Minimum optical phonon frequency, shear modulus and Poisson's ratio of crystals of space group R-3m: calculated values

For 14 crystals of space group R-3m, the minimum optical phonon frequency, shear modulus and Poisson's ratio were computed at the LDA level with GPAW 26.7.0. The values are given in the table.

| crystal | min. optical phonon at Γ (cm⁻¹) | shear modulus (GPa) | Poisson's ratio |
|---|---|---|---|
| AlAuO2 | 118.54 | 79 | 0.333 |
| NaTlF4 | 105.58 | 28 | 0.328 |
| NaInF4 | 120.75 | 32 | 0.316 |
| ScInN2 | 136.56 | 117 | 0.266 |
| Mg2PI | 23.66 | 29 | 0.264 |
| NaYF4 | 110.35 | 38 | 0.259 |
| LiYTe2 | 96.64 | 24 | 0.251 |
| RbScSe2 | 82.11 | 29 | 0.249 |
| KScO2 | 135.27 | 75 | 0.242 |
| NaYS2 | 136.74 | 35 | 0.234 |
| C | 879.81 | 123 | 0.211 |
| LiAlTe2 | 67.99 | 31 | 0.210 |
| LiAlSe2 | 111.22 | 42 | 0.206 |
| LiAlS2 | 198.07 | 52 | 0.204 |

We found no systematic connection between the minimum optical phonon frequency and the Poisson's ratio here. In the series LiAlS2 0.204, LiAlSe2 0.206, LiAlTe2 0.210, where only one element changed down its group, the Poisson's ratio grew with each step. Among these crystals, the Poisson's ratio was highest for AlAuO2, with 0.333, and lowest for LiAlS2, with 0.204.